**Calculated electron affinity, ionisation energy and minimum direct gap of films that contain mercury**

Calculated values of electron affinity, ionisation energy and minimum direct gap are reported here for 7 films that contain mercury. They were obtained with SIESTA at the WC level. Structural relaxation had been carried out with PBEsol before the present calculations.

```
crystal           crystal structure    film  electron affinity (eV)  ionisation energy (eV)  minimum direct gap (eV)
HgSe(110)               zinc blende  10.9 Å                     4.8                    5.29                    0.531
Hg5SeS4(100)                  I-4m2   4.2 Å                     4.0                    5.52                    1.532
ZnCdHgTe3(010)                 Imm2   9.0 Å                     3.7                    5.12                    1.385
HgS(110)                zinc blende   6.3 Å                     4.1                    5.32                    1.225
CdHgTeS(11-20)                 P3m1   6.5 Å                     3.7                    5.37                    1.715
ZrHgS3(11-20)                  R-3c  13.2 Å                     5.2                    6.11                    0.941
ZnHg3Te2Se2(010)                 Cm   6.6 Å                     3.8                    5.09                    1.267
```

- On the whole, the minimum direct gap tends to be smaller where the electron affinity is larger.
- A comparison of Hg5SeS4(100) and ZnCdHgTe3(010) runs against this tendency. Hg5SeS4(100) has the larger electron affinity of the two (4.0 eV against 3.7 eV), while its minimum direct gap (1.532 eV) is larger than that of ZnCdHgTe3(010) (1.385 eV).
- Averaged over the 3 crystals that contain tellurium, the minimum direct gap is 1.456 eV. For the other crystals the average is 1.057 eV.